Maximum gap near the Fermi level, change in volume per atom and distance to the site's neighbours of point defects in crystals that contain tin from calculation

Here I collect 9 point defects in crystals that contain tin and give their maximum gap near the Fermi level, change in volume per atom and distance to the site's neighbours, each calculated with LAK using VASP 6.6.1.

| crystal | crystal structure | defect | max. gap near the Fermi level (eV) | change in volume (%) | mean distance to neighbours (Å) |
|---|---|---|---|---|---|
| SiSn6O8 | F-43m | 16.7% Ge | 1.98 | −2.2 | 1.8933 |
| SiGeSnN4 | Pm | Ga-doped, cell of 28 atoms | 1.77 | 1.1 | 1.9110 |
| SnS2 | Fd-3m | 25% Mg | 1.75 | −0.5 | 2.6047 |
| GeSn3O8 | P2 | Sb-doped, cell of 24 atoms | 1.68 | 1.9 | 2.0272 |
| SiSn3O8 | R-3 | Bi-doped, cell of 24 atoms | 1.59 | 3.7 | 2.2562 |
| SnO2 | P4_2/mnm | Si-doped, cell of 24 atoms | 1.26 | 6.5 | 2.2312 |
| Si2GeSn | R3m | As-doped, cell of 28 atoms | 0.67 | −0.9 | 2.4678 |
| Si6Ge5Sn | P3m1 | 5.56% Ga | 0.49 | 0.4 | 2.4821 |
| Si3Ge4Sn3 | Cm | Al-doped, cell of 30 atoms | 0.33 | 0.7 | 2.6193 |

Crystals with a larger maximum gap near the Fermi level mostly have a smaller distance to the site's neighbours. The tendency does not hold for SnS2 with 25% Mg and Si-doped SnO2. The maximum gap near the Fermi level of SnS2 with 25% Mg is 1.75 eV and that of Si-doped SnO2 is 1.26 eV, but the distance to the site's neighbours of SnS2 with 25% Mg, 2.6047 Å, is larger than the 2.2312 Å of Si-doped SnO2. The largest maximum gap near the Fermi level in the table belongs to SiSn6O8 with 16.7% Ge, at 1.98 eV, and the smallest to Al-doped Si3Ge4Sn3, at 0.33 eV.